Table of mean nearest-neighbour distance, density of states at the Fermi level and density for crystals that contain vanadium

Listed below are 6 crystals that contain vanadium with their mean nearest-neighbour distance, density of states at the Fermi level and density, as calculated with PBE in GPAW.

| crystal | structure | mean nearest-neighbour distance (Å) | DOS at the Fermi level (states/eV per atom) | density (g/cm³) |
|---|---|---|---|---|
| ZrV2 | cubic Laves | 2.751 | 2.1 | 6.440 |
| HfVCoSi2 | I-4m2 | 2.452 | 0.7 | 7.803 |
| NbVSi2 | Cmmm | 2.512 | 0.7 | 5.715 |
| NbV3C4 | Pm-3m | 2.132 | 0.6 | 6.289 |
| HfVN2 | P-3m1 | 2.183 | 0.5 | 9.979 |
| VWO4 | Cmmm | 1.969 | 0.5 | 7.598 |

A higher density of states at the Fermi level mostly went together with a larger mean nearest-neighbour distance. Compared with HfVN2, NbV3C4 had a higher density of states at the Fermi level, 0.6 states/eV per atom against 0.5 states/eV per atom, but a smaller mean nearest-neighbour distance, 2.132 Å against 2.183 Å, contrary to the tendency. The mean nearest-neighbour distance ranged from 1.969 Å for VWO4 to 2.751 Å for ZrV2.